Using PBEsol in SIESTA 5.4.2, we obtain the lattice parameter c, density of states near the Fermi level and mean nearest-neighbour distance of 9 crystals of space group I-4m2 that contain oxygen. The table below lists the results. Whether every crystal in this list can be made remains open, since calculations like these do not address it. Some are known only on paper.

```
crystal     c (Å)  DOS within 0.2 eV of the Fermi level (states/eV per atom)  mean nearest-neighbour distance (Å)
TiVO4       9.332                                                       0.50                                1.910
InSnO4     10.506                                                       1.24                                2.091
CoSbO4      9.371                                                       0.37                                1.926
HfNbO4     10.258                                                       0.71                                2.039
Li2FeCuO4   8.277                                                       0.48                                1.954
Li2NiCuO4   8.245                                                       0.35                                1.924
NbVO4       9.576                                                       0.60                                1.975
Li2CoCuO4   8.371                                                       0.69                                1.940
TiNbO4      9.524                                                       0.60                                1.991
```

Crystals with a higher density of states near the Fermi level tend to have a larger mean nearest-neighbour distance as well, though the relation is not strict. The tendency does not hold for TiVO4 and CoSbO4. With 0.50 states/eV per atom against 0.37 states/eV per atom, TiVO4 has the higher density of states near the Fermi level, yet its mean nearest-neighbour distance is smaller: 1.910 Å against 1.926 Å. The density of states near the Fermi level ranges from 0.35 states/eV per atom for Li2NiCuO4 to 1.24 states/eV per atom for InSnO4.